Maximum gap near the Fermi level and change in volume per atom across point defects in crystals that contain arsenic

For 9 point defects in crystals that contain arsenic, we calculated the maximum gap near the Fermi level and change in volume per atom with PBE in VASP 6.6.1, and the results are gathered in the table below.

| crystal | crystal structure | defect | max. gap near the Fermi level (eV) | change in volume (%) |
|---|---|---|---|---|
| Al4SbAs3 | Amm2 | 16.7% Ge | 0.549 | −1.1 |
| Ga3AlAs4 | Pm | 8.33% Zn | 0.480 | −0.3 |
| Ga4As3P | P-43m | S-doped, cell of 32 atoms | 0.303 | 1.4 |
| CaMgAsBr | Pmm2 | Te-doped, cell of 32 atoms | 0.984 | 0.9 |
| MgSnAs2 | I-42d | Ga-doped, cell of 32 atoms | 0.462 | −1.4 |
| Al3SbAs2 | P3m1 | 16.7% Se | 0.347 | −0.9 |
| Al2GaAs3 | I-4m2 | 6.67% S | 1.030 | 0.0 |
| AlGa2As3 | Imm2 | Sn-doped, cell of 30 atoms | 0.447 | 2.8 |
| B6As | R-3m | Si-doped, cell of 28 atoms | 2.028 | 3.9 |

Si-doped B6As has the largest maximum gap near the Fermi level of the table, 2.028 eV. At the other end is S-doped Ga4As3P, with 0.303 eV. In this table, the change in volume per atom and the maximum gap near the Fermi level show no clear relation to each other.